# Calculated minimum direct gap, effective electron mass and volume per atom of crystals that contain caesium

Here we look at 11 crystals that contain caesium. Their minimum direct gap, effective electron mass and volume per atom were calculated with PBEsol, using GPAW, and are collected in the table.

```
crystal              minimum direct gap (eV)  electron mass (mₑ)  volume per atom (Å³)
CsBiTe2 (R-3m)                           1.2                 0.1                39.608
Cs3Sb (Fm-3m)                            1.1                 0.2                46.085
CsNaPb2Cl6 (P4/mmm)                      1.8                 0.3                34.833
CsI (CsCl type)                          3.9                 0.3                45.920
CsF (rock salt)                          5.6                 0.4                26.479
Cs2NaAlF6 (Fm-3m)                        7.0                 0.4                15.781
CsYF4 (R-3m)                             7.2                 0.5                17.903
CsKSiF6 (F-43m)                          7.1                 0.5                17.438
CsNaBeF4 (P6_3)                          6.5                 0.6                17.889
CsNaI2O8 (R-3m)                          2.2                 0.6                18.613
CsKPdF6 (F-43m)                          2.3                 2.7                18.204
```

Here the volume per atom and the effective electron mass tend to move in opposite directions. Not every pair follows this. Although CsNaI2O8 has a larger volume per atom than Cs2NaAlF6 (18.613 Å³ against 15.781 Å³), its effective electron mass is larger (0.6 mₑ against 0.4 mₑ).

These results do not settle whether each crystal can be made, and a few of them exist only on paper.